Calculated lattice parameter a, density and lattice parameter b of crystals of space group Immm that contain selenium

Values: lattice parameter a, density and lattice parameter b of 14 crystals of space group Immm that contain selenium, obtained from PET-OMAD-S calculations run in UPET. Mean atomic mass comes from the formula, not from the calculations.

\begin{tabular}{lrrrr}
\hline
crystal & a (Å) & density (g/cm³) & mean atomic mass (u) & b (Å) \\
\hline
K2PdSe2 & 3.75 & 4.3 & 69 & 7.26 \\
Mg5Se4S & 3.81 & 4.0 & 47 & 5.40 \\
Cd3Se2S & 3.92 & 6.8 & 88 & 5.56 \\
MgCd2Se3 & 3.95 & 6.2 & 81 & 5.58 \\
Ge3TeSe2 & 4.01 & 6.1 & 84 & 5.70 \\
BiSbSe3 & 4.06 & 7.2 & 114 & 5.86 \\
Sn3Se2S & 4.16 & 6.0 & 91 & 5.88 \\
La3SeS2 & 4.16 & 6.1 & 93 & 5.89 \\
MgPb2TeSe2 & 4.21 & 7.3 & 121 & 6.04 \\
Pb3Se2S & 4.26 & 8.2 & 135 & 6.04 \\
Sn3TeSe2 & 4.28 & 6.4 & 107 & 6.09 \\
Pb3TeSe2 & 4.38 & 8.3 & 151 & 6.25 \\
Rb6Te2Se & 5.85 & 3.3 & 94 & 8.29 \\
GaIn3Te3Se & 5.98 & 6.8 & 109 & 6.08 \\
\hline
\end{tabular}

The lattice parameter a mostly rises with the mean atomic mass: a higher mean atomic mass tends to come with a larger lattice parameter a. Compare MgPb2TeSe2 and Rb6Te2Se: the mean atomic mass is 121 u against 94 u, so higher for MgPb2TeSe2, but the lattice parameter a of MgPb2TeSe2, 4.21 Å, is smaller than the 5.85 Å of Rb6Te2Se.